For 10 crystals of space group F-43m that contain oxygen, the table gives mean nearest-neighbour distance, band gap, formation energy and density of states near the Fermi level. Everything in it was computed with r2SCAN in VASP 6.6.1.

<table>
<tr><th>crystal</th><th>mean nearest-neighbour distance (Å)</th><th>band gap (eV)</th><th>formation energy (eV/atom)</th><th>DOS within 0.2 eV of the Fermi level (states/eV per atom)</th></tr>
<tr><td>SrMgZrVO6</td><td>2.0930</td><td>0.0</td><td>−2.94</td><td>0.3</td></tr>
<tr><td>BaSrZrNbO6</td><td>2.2094</td><td>0.0</td><td>−3.37</td><td>0.2</td></tr>
<tr><td>SrZrVPbO6</td><td>2.1211</td><td>0.0</td><td>−2.87</td><td>0.3</td></tr>
<tr><td>KSrNbSbO6</td><td>2.1791</td><td>0.0</td><td>−2.46</td><td>0.1</td></tr>
<tr><td>BaSrZrVO6</td><td>2.1373</td><td>0.0</td><td>−3.31</td><td>0.3</td></tr>
<tr><td>NaCaNbBiO6</td><td>2.1772</td><td>0.0</td><td>−2.21</td><td>0.2</td></tr>
<tr><td>KSrNbPO6</td><td>1.9518</td><td>0.0</td><td>−2.50</td><td>0.4</td></tr>
<tr><td>BaNaNbBiO6</td><td>2.1986</td><td>0.0</td><td>−2.33</td><td>0.2</td></tr>
<tr><td>KNbZnWO6</td><td>2.1195</td><td>0.0</td><td>−2.18</td><td>0.3</td></tr>
<tr><td>SrCaZrVO6</td><td>2.1044</td><td>0.0</td><td>−3.27</td><td>0.3</td></tr>
</table>

- Broadly, the crystals with a higher density of states near the Fermi level are the ones with a smaller mean nearest-neighbour distance, though there are exceptions.
- It doesn't hold for BaSrZrNbO6 and KSrNbSbO6. With 0.2 states/eV per atom against 0.1 states/eV per atom, BaSrZrNbO6 has the higher density of states near the Fermi level of the two, yet its mean nearest-neighbour distance (2.2094 Å) is larger than that of KSrNbSbO6 (2.1791 Å).
- Of all the crystals listed, BaSrZrNbO6 has the largest mean nearest-neighbour distance and KSrNbPO6 the smallest mean nearest-neighbour distance: 2.2094 Å and 1.9518 Å, respectively.